## Crystals of two elements: density of states near the Fermi level and Fermi velocity

The table lists the density of states near the Fermi level and Fermi velocity of 9 crystals of two elements, calculated with BLYP in SIESTA. A relaxation with PBEsol provides the crystal structures used here. Unlike the other columns, the mean atomic mass follows directly from the formula.

<table>
<tr><th>crystal</th><th>structure</th><th>DOS within 0.2 eV of the Fermi level (states/eV per atom)</th><th>mean atomic mass (u)</th><th>mean Fermi velocity (×10⁵ m/s)</th></tr>
<tr><td>Ru3Ge</td><td>Cu3Au type</td><td>1.712</td><td>93.96</td><td>2.5</td></tr>
<tr><td>Fe3Ge</td><td>Cu3Au type</td><td>0.700</td><td>60.04</td><td>2.6</td></tr>
<tr><td>FeO</td><td>rock salt</td><td>0.650</td><td>35.92</td><td>3.1</td></tr>
<tr><td>AuIr</td><td>CsCl type</td><td>1.603</td><td>194.59</td><td>3.6</td></tr>
<tr><td>ZrH2</td><td>I4/mmm</td><td>0.194</td><td>31.08</td><td>4.6</td></tr>
<tr><td>NbCd3</td><td>Cu3Au type</td><td>0.426</td><td>107.53</td><td>4.8</td></tr>
<tr><td>NiB</td><td>Cmcm</td><td>0.283</td><td>34.75</td><td>4.8</td></tr>
<tr><td>NbRh3</td><td>Cu3Au type</td><td>0.582</td><td>100.41</td><td>5.3</td></tr>
<tr><td>HfN</td><td>rock salt</td><td>0.299</td><td>96.25</td><td>11.1</td></tr>
</table>

The Fermi velocity and the density of states near the Fermi level largely move in opposite directions. NbRh3 and ZrH2 go against this tendency: NbRh3 has the higher Fermi velocity (5.3 ×10⁵ m/s against 4.6 ×10⁵ m/s), yet its density of states near the Fermi level is higher (0.582 states/eV per atom against 0.194 states/eV per atom). ZrH2 shows the lowest density of states near the Fermi level, 0.194 states/eV per atom, and Ru3Ge the highest, 1.712 states/eV per atom.